Band gap and volume per atom of crystals of three elements

For 11 crystals of three elements, band gap and volume per atom were computed using optB88-vdW in CP2K 2026.2, and the results are collected below. Unlike the other columns, the mean atomic mass needs no calculation, only the formula.

| crystal | structure | mean atomic mass (u) | band gap (eV) | volume per atom (Å³) |
|---|---|---|---|---|
| ScB3N4 | Imm2 | 17 | 0.0 | 10.72 |
| Ti3GeO8 | C222 | 29 | 2.3 | 11.50 |
| SnSiO4 | Cc | 35 | 3.1 | 16.11 |
| V2NiS4 | C2/m | 41 | 0.0 | 14.90 |
| Ti2SiGe | C2/m | 49 | 0.0 | 15.67 |
| SiSn3C4 | P-43m | 54 | 1.8 | 14.87 |
| HfNCl | R-3m | 76 | 2.2 | 16.92 |
| In2AsP | R3m | 84 | 0.0 | 28.31 |
| GeSnTe2 | Pmn2_1 | 112 | 0.3 | 32.64 |
| Nb2Pd3Te8 | Pbam | 117 | 0.2 | 28.64 |
| Hf3Te5Se | R3 | 139 | 0.0 | 30.93 |

Mean band gap: 1.7 eV for the 3 crystals that contain tin, 0.6 eV for all others. For these entries, mean atomic mass and band gap appear unrelated.